For 7 crystals of two elements, the maximum atomic spin moment and maximum zone-centre phonon frequency without LO shift were calculated in GPAW 26.7.0 with PW91. The results are tabulated here.

| crystal | structure | max. spin moment of an atom (μB) | max. phonon at Γ, no LO shift (cm⁻¹) |
|---|---|---|---|
| CeTe | rock salt | 0.919 | 153.26 |
| CoPt | CsCl type | 1.938 | 191.09 |
| Fe3Sn | Cu3Au type | 2.323 | 250.08 |
| CoSi | CsCl type | 0.624 | 253.18 |
| Fe3Ge | Cu3Au type | 2.158 | 272.81 |
| VF2 | rutile | 2.600 | 453.66 |
| CoF2 | rutile | 2.641 | 464.79 |

In most cases, the maximum zone-centre phonon frequency without LO shift is higher where the maximum atomic spin moment is larger. CoPt runs against this: its maximum atomic spin moment is larger than that of CoSi (1.938 μB against 0.624 μB), yet its maximum zone-centre phonon frequency without LO shift is lower (191.09 cm⁻¹ against 253.18 cm⁻¹). For CoF2 the maximum zone-centre phonon frequency without LO shift is 464.79 cm⁻¹, the highest maximum zone-centre phonon frequency without LO shift listed. For CeTe it is 153.26 cm⁻¹, the lowest maximum zone-centre phonon frequency without LO shift listed.